## Table of mean nearest-neighbour distance and band gap for films with (11-20) faces

The table lists 15 films with (11-20) faces together with their mean nearest-neighbour distance and band gap, as calculated with WC in SIESTA.

| crystal | crystal structure | film | mean nearest-neighbour distance (Å) | band gap (eV) |
|---|---|---|---|---|
| MgZn2N2(11-20) | P-3m1 | 9.9 Å | 1.9471 | 0.40 |
| InBP2(11-20) | R3m | 7.4 Å | 2.1063 | 0.61 |
| AlInSbN(11-20) | P3m1 | 5.8 Å | 2.1216 | 0.00 |
| MgSnN2(11-20) | P-6m2 | 5.6 Å | 2.1253 | 0.00 |
| LuF3(11-20) | P-3m1 | 7.7 Å | 2.1381 | 6.61 |
| CsBiF6(11-20) | – | 8 Å, F at the surface | 2.1734 | 2.60 |
| CsBiBrF5(11-20) | – | 8 Å, Br at the surface | 2.2529 | 1.32 |
| CdZnS2(11-20) | P3m1 | 3.9 Å | 2.3223 | 2.99 |
| NiRu(11-20) | R-3m | 3.9 Å | 2.4063 | 0.00 |
| GaInAsP(11-20) | R3m | 6.1 Å | 2.4554 | 0.37 |
| MgGeSb2(11-20) | P3m1 | 6.6 Å | 2.6815 | 0.00 |
| SnPbSeS(11-20) | R3m | 10.5 Å | 2.7239 | 0.42 |
| BaAgAs(11-20) | P6_3/mmc | 9.1 Å | 2.8013 | 0.57 |
| LuScBiSb(11-20) | R3m | 4.3 Å | 2.8490 | 0.39 |
| Bi(11-20) | R-3m | 11.5 Å | 3.0032 | 0.00 |

Across these crystals, the mean nearest-neighbour distance does not follow the band gap in any obvious direction. The mean nearest-neighbour distance is largest for Bi(11-20) and smallest for MgZn2N2(11-20), with values of 3.0032 Å and 1.9471 Å.